Results for phosphorus-doped crystals: distance to the site's neighbours, substitution energy and change in volume per atom

The following table gives the distance to the site's neighbours, substitution energy and change in volume per atom for 12 phosphorus-doped crystals. The values are results of SevenNet-l3i5 calculations run in SevenNet.

| crystal | crystal structure | defect | mean distance to neighbours (Å) | substitution energy (eV) | change in volume (%) |
|---|---|---|---|---|---|
| HfO2 | P2_1/c | P-doped, cell of 24 atoms | 2.456 | 7.40 | 1.926 |
| SrCaO2 | R-3m | P-doped, cell of 28 atoms | 2.755 | 5.75 | 4.939 |
| ZrNbO4 | P-4m2 | P-doped, cell of 24 atoms | 2.468 | 4.55 | 6.990 |
| KLaTa2O6 | P4/mmm | P-doped, cell of 30 atoms | 2.260 | 4.45 | 4.081 |
| SrPd3O4 | Pm-3n | P-doped, cell of 32 atoms | 2.177 | 2.36 | 2.494 |
| ZrTiN2 | R-3m | P-doped, cell of 28 atoms | 2.401 | 2.31 | 3.620 |
| LiGaS2 | P-3m1 | P-doped, cell of 36 atoms | 2.549 | 1.70 | 0.441 |
| SiC | P3m1 | P-doped, cell of 40 atoms | 2.176 | 1.52 | 2.878 |
| Cd6Te2Se3S | P3m1 | P-doped, cell of 36 atoms | 2.537 | 1.01 | -1.650 |
| Ge3TeSeS | Cm | P-doped, cell of 24 atoms | 2.492 | 0.76 | -1.913 |
| Ge | diamond | P-doped, cell of 32 atoms | 2.441 | 0.08 | -0.464 |
| In2SbAs | I-42d | P-doped, cell of 32 atoms | 2.633 | -0.03 | -0.728 |

Crystals with a larger change in volume per atom tend to have a higher substitution energy as well, although the relation is not strict. The trend does not hold for all pairs. The change in volume per atom of P-doped KLaTa2O6 is larger than that of P-doped HfO2 (4.081 % against 1.926 %), but its substitution energy is lower (4.45 eV against 7.40 eV). The comparison between P-doped Ge and P-doped Cd6Te2Se3S yields an additional exception, since P-doped Ge combines the larger change in volume per atom (-0.464 % versus -1.650 %) with a substitution energy that is lower than that of P-doped Cd6Te2Se3S (0.08 eV versus 1.01 eV).

The defect energies are given for neutral defects, with atoms exchanged with the pure elements.